Calculated maximum shift of a host atom and outward shift of the neighbours of point defects in crystals that contain tungsten

Here we give the maximum shift of a host atom and outward shift of the neighbours of 16 point defects in crystals that contain tungsten. The values come from MACE-MPA-0 calculations in MACE.

| crystal | crystal structure | defect | max. shift of a host atom (Å) | mean outward shift of neighbours (Å) |
|---|---|---|---|---|
| WTeSe | – | Se-on-Te antisite, sheet, cell of 36 atoms | 0.2 | -0.130 |
| Li2CuWMoO8 | P1 | Li vacancy (site 2 of 2), cell of 25 atoms | 0.1 | 0.097 |
| HfWN2 | P-6m2 | W vacancy, cell of 35 atoms | 0.3 | 0.117 |
| ReW2O9 | Cmmm | O vacancy (site 3 of 4), cell of 23 atoms | 0.2 | 0.031 |
| Ta2W | P4/mmm | W vacancy, cell of 23 atoms | 0.0 | -0.025 |
| W2MoS6 | – | W vacancy (site 1 of 2), sheet, cell of 26 atoms | 0.1 | -0.084 |
| WSi2 | I4/mmm | Si vacancy, cell of 26 atoms | 0.1 | -0.011 |
| W3MoSi8 | P2/m | Si vacancy (site 1 of 4), cell of 23 atoms | 0.1 | -0.018 |
| Ta2W2CN3 | Cmm2 | W-on-Ta antisite, cell of 32 atoms | 0.0 | -0.028 |
| RuWSi | P-62m | W vacancy, cell of 26 atoms | 0.5 | -0.038 |
| Al5CuWMo | P4/mmm | Al-on-W antisite, cell of 32 atoms | 0.1 | 0.010 |
| MgZnW2O8 | P2 | W vacancy (site 2 of 2), cell of 23 atoms | 0.3 | 0.179 |
| TaAl10W | P312 | Ta-on-Al antisite (site 2 of 5), cell of 36 atoms | 0.0 | 0.015 |
| Ta2NbWC4 | P3m1 | Nb-on-Ta antisite (site 1 of 2), cell of 32 atoms | 0.0 | 0.020 |
| Ru6WMo | P-6m2 | W-on-Ru antisite (site 1 of 2), cell of 24 atoms | 0.1 | 0.016 |
| Al5W | P6_322 | W vacancy, cell of 47 atoms | 0.1 | 0.010 |

Knowing the outward shift of the neighbours of a crystal here does not tell us much about its maximum shift of a host atom. The outward shift of the neighbours averages 0.102 Å over the 3 crystals that contain oxygen. Over the other crystals it averages -0.011 Å. The W vacancy in MgZnW2O8 has the largest outward shift of the neighbours in the table, 0.179 Å. The Se-on-Te antisite in WTeSe has the smallest, -0.130 Å.